This table gives calculated mean nearest-neighbour distance and band gap for 16 films with (010) faces. The method is r2SCAN, and the calculations were done in VASP.

```
crystal	crystal structure	film	mean nearest-neighbour distance (Å)	band gap (eV)
LaAu(010)	Cmcm	5.7 Å	3.0827	0.0
BaCl2(010)	Pnma	4.7 Å	3.0449	6.4
Rb2Pd3Se4(010)	Fddd	11.1 Å	2.6667	0.0
NbAl6W(010)	C2/m	5.8 Å	2.6424	0.0
Cu5Pt(010)	Cmmm	5.4 Å	2.5589	0.0
TiTaAl3Co(010)	Amm2	7.3 Å	2.5409	0.0
ZnCdSe2(010)	Pmc2_1	21.6 Å	2.5013	1.6
TaNbP2(010)	Imm2	10.0 Å	2.4678	0.0
PdPtSi(010)	Amm2	9.3 Å	2.4262	0.0
TiAl2CoNi2(010)	Amm2	6.1 Å	2.3676	0.0
AlGa2InP4(010)	Cm	3.9 Å	2.3095	2.3
YSc5N6(010)	Cmmm	6.8 Å	2.2506	0.6
OsP2(010)	Pnnm	5.9 Å	2.2401	0.4
Zr2Hf3N5(010)	Immm	9.0 Å	2.1806	0.0
Nb2O5(010)	Pmmn	6.5 Å	1.8656	2.3
CN(010)	Pnnm	15.8 Å	1.4176	0.0
```

LaAu(010) has the largest mean nearest-neighbour distance in the table, 3.0827 Å. The smallest mean nearest-neighbour distance belongs to CN(010), at 1.4176 Å. No clear trend links the band gaps to the mean nearest-neighbour distances in these data. The mean nearest-neighbour distance of LaAu(010) is 3.0827 Å, close to the 3.0449 Å of BaCl2(010). The band gap, however, is 0.0 eV for LaAu(010) and 6.4 eV for BaCl2(010).